**Results for single layers: band gap and ionisation energy**

The following table summarises the band gap and ionisation energy obtained so far for 9 single layers. Every value comes from a calculation with revTPSS, run in VASP. The structures used here were relaxed beforehand with PBE+D3(BJ).

| crystal | band gap (eV) | ionisation energy (eV) |
|---|---|---|
| MnBi2Te4 | 0.806 | 4.79 |
| ZrSnS4 | 0.349 | 6.60 |
| BiClO | 2.830 | 7.48 |
| WSe2 | 1.681 | 5.15 |
| GeSn2Se6 | 0.430 | 5.89 |
| MoSe2 | 1.563 | 5.38 |
| HfSe2 | 0.559 | 5.58 |
| SnO | 2.545 | 5.49 |
| PtO2 | 1.876 | 7.05 |

The ionisation energy and the band gap do not appear to be connected in any clear way for these crystals. The band gap ranges from 0.349 eV for ZrSnS4 up to 2.830 eV for BiClO. HfSe2 and SnO have almost the same ionisation energy (5.58 eV and 5.49 eV), yet their band gap differs clearly, at 0.559 eV and 2.545 eV.